### Density and volume per atom of crystals of space group P4/mmm that contain carbon

VASP 6.6.1 calculations with PBE+rVV10L give the density and volume per atom listed here for 7 crystals of space group P4/mmm that contain carbon. The mean atomic mass is not a calculated result. It follows from the formula.

| crystal | mean atomic mass (u) | density (g/cm³) | volume per atom (Å³) |
|---|---|---|---|
| HfNbCN | 74 | 10.706 | 11.532 |
| HfNbC2 | 74 | 10.330 | 11.872 |
| ZrHfC2 | 73 | 9.582 | 12.726 |
| ZrNbC2 | 52 | 7.140 | 12.102 |
| NbVC2 | 42 | 6.751 | 10.322 |
| TiNbCN | 42 | 6.559 | 10.557 |
| TiNbC2 | 41 | 6.333 | 10.802 |

Crystals with a higher density mostly have a higher mean atomic mass as well. 3 crystals here contain hafnium. Their density averages 10.206 g/cm³, against 6.696 g/cm³ for the others.